**Density of states near the Fermi level and mean nearest-neighbour distance for a set of crystals that contain tin**

This table gathers calculated values of density of states near the Fermi level and mean nearest-neighbour distance for 9 crystals that contain tin. The calculations used PBEsol and were run in GPAW. The mean atomic mass comes from the formula alone and needs no calculation.

```
crystal	structure	DOS within 0.2 eV of the Fermi level (states/eV per atom)	mean nearest-neighbour distance (Å)	mean atomic mass (u)
NiAgAu2Sn4	P2/m	0.364	2.6739	129.42
MnOsSn	P6_3/mmc	0.837	2.6313	121.29
Hg3SnTeS3	Pmm2	0.249	2.7434	118.03
Zn2SnSe3	Immm	0.231	2.6579	81.06
MnCoSn	P6_3/mmc	0.758	2.5297	77.53
AlSn	P3m1	0.481	2.9163	72.85
Li2AgSn2	I4_1/amd	0.245	2.7355	71.83
GeSnN2	I-42d	0.028	2.0447	54.84
NbSi2SnC2	P3m1	0.686	2.0276	48.63
```

No clear trend links the mean atomic mass to the density of states near the Fermi level within this table. The density of states near the Fermi level is highest for MnOsSn (0.837 states/eV per atom) and lowest for GeSnN2 (0.028 states/eV per atom).